Calculated electron affinity, band gap and ionisation energy of single layers

Using Quantum ESPRESSO at the AM05 level, we calculated the electron affinity, band gap and ionisation energy of 10 single layers. The results are tabulated below. All structures were first relaxed with PBEsol and then used unchanged in the calculations.

```
crystal,electron affinity (eV),band gap (eV),ionisation energy (eV)
Zr3Cl4F2,2.9,1.12,3.98
Sc2Sb2Te3S3,4.2,0.84,5.01
BiSb3Te6,4.2,0.76,4.95
HfS2,5.1,1.19,6.27
BiSb3Se6,4.8,0.57,5.41
PtSnSe4,4.5,0.82,5.35
ZrSe2,5.1,0.36,5.50
HfSnS4,6.2,0.28,6.46
SnSe2,5.2,0.78,5.95
BiSb3S6,5.1,0.70,5.75
```

As a rule, though not in every case, the electron affinity is larger where the ionisation energy is higher. HfS2 and SnSe2 go against this tendency. HfS2 has the higher ionisation energy (6.27 eV against 5.95 eV), yet its electron affinity is smaller (5.1 eV against 5.2 eV). Averaged over the 3 crystals that contain tin, the electron affinity is 5.3 eV. The remaining crystals average 4.5 eV.